Calculated elastic constant C12 and density of crystals of four elements

The 9 crystals of four elements in the table below are compared by their elastic constant C12 and density, which were computed with the unnamed plane-wave code at the PBEsol level.

| crystal | C12 (GPa) | density (g/cm³) |
|---|---|---|
| ZrMo3CN3 (P3m1) | 174.23 | 8.619 |
| TaNb3CN3 (P3m1) | 172.36 | 8.176 |
| HfTiNbN3 (P3m1) | 157.09 | 9.589 |
| Cd2BiSbO6 (R3) | 129.51 | 7.936 |
| LiScRhSb (F-43m) | 93.61 | 7.141 |
| BaSrTi2O6 (R3m) | 92.00 | 5.649 |
| Al4CoNiRu2 (I4/mmm) | 82.40 | 7.154 |
| ZnAg2SnS4 (I-42m) | 57.80 | 4.927 |
| AlInSbAs (P3m1) | 39.52 | 4.915 |

In most cases, the crystals with a higher elastic constant C12 are also the ones whose density is higher, so the two properties tend to rise together. When ZrMo3CN3 and HfTiNbN3 are compared, the tendency is reversed: ZrMo3CN3 has the higher elastic constant C12, 174.23 GPa against 157.09 GPa, yet its density is lower, 8.619 g/cm³ against 9.589 g/cm³.

The two ends of the range of elastic constant C12 are ZrMo3CN3, with the highest elastic constant C12 of 174.23 GPa, and AlInSbAs, with the lowest elastic constant C12 of 39.52 GPa. Among the 3 crystals that contain nitrogen, the elastic constant C12 averages 167.89 GPa, whereas the other crystals average 82.47 GPa.